Electron affinity and minimum direct gap: calculated values for films that contain selenium

For 16 films that contain selenium, the electron affinity and minimum direct gap were calculated with LAK in VASP 6.6.1. The results are listed in the table below. Before these calculations, the structures had been relaxed with a different method, PBEsol.

| crystal | crystal structure | film | electron affinity (eV) | minimum direct gap (eV) |
|---|---|---|---|---|
| Pb2SeS(11-20) | R-3m | 4.2 Å | 2.961 | 2.142 |
| Zn5TeSeS3(100) | Imm2 | 3.9 Å | 2.969 | 2.214 |
| YHSe(11-20) | P-6m2 | 7.6 Å | 3.128 | 2.166 |
| ScTlSe2(11-20) | R-3m | 7.8 Å | 3.379 | 1.927 |
| Cd2SeS(11-20) | P3m1 | 4.2 Å | 3.595 | 2.694 |
| MgCdSeS(11-20) | R3m | 8.3 Å | 3.628 | 2.937 |
| ZnCdSeS(11-20) | P3m1 | 8.1 Å | 3.665 | 2.681 |
| Ga2Se3(010) | Cc | 17.5 Å | 3.818 | 2.012 |
| ZnHg4Se5(11-20) | R3m | 4.3 Å | 3.992 | 1.586 |
| Cd2Hg3Te4Se(100) | Imm2 | 9.1 Å | 4.035 | 1.210 |
| Sn3Se2S(10-10) | P-3m1 | 7.2 Å | 4.043 | 1.087 |
| NbSeBr(001) | F-43m | 10.3 Å | 4.246 | 0.609 |
| Hf2SeO3(100) | – | 10 Å, Se at the surface | 4.652 | 1.300 |
| Hg2SeS(110) | – | 9 Å, S at the surface | 4.850 | 0.889 |
| Ir2Se3(010) | Pbcn | 12.6 Å | 5.031 | 0.410 |
| Sn2SeS3(110) | Imm2 | 15.7 Å | 5.110 | 1.004 |

The minimum direct gap ranges from 0.410 eV for Ir2Se3(010) to 2.937 eV for MgCdSeS(11-20). Sorted by minimum direct gap, the crystals fall roughly into the reverse order by electron affinity. A larger minimum direct gap usually comes with a smaller electron affinity. Compare MgCdSeS(11-20) (minimum direct gap 2.937 eV, electron affinity 3.628 eV) with Pb2SeS(11-20) (minimum direct gap 2.142 eV, electron affinity 2.961 eV). The minimum direct gap is larger for MgCdSeS(11-20), but the electron affinity is larger, contrary to the tendency. Among the 4 crystals that contain cadmium, the minimum direct gap averages 2.381 eV, and among the others it averages 1.446 eV.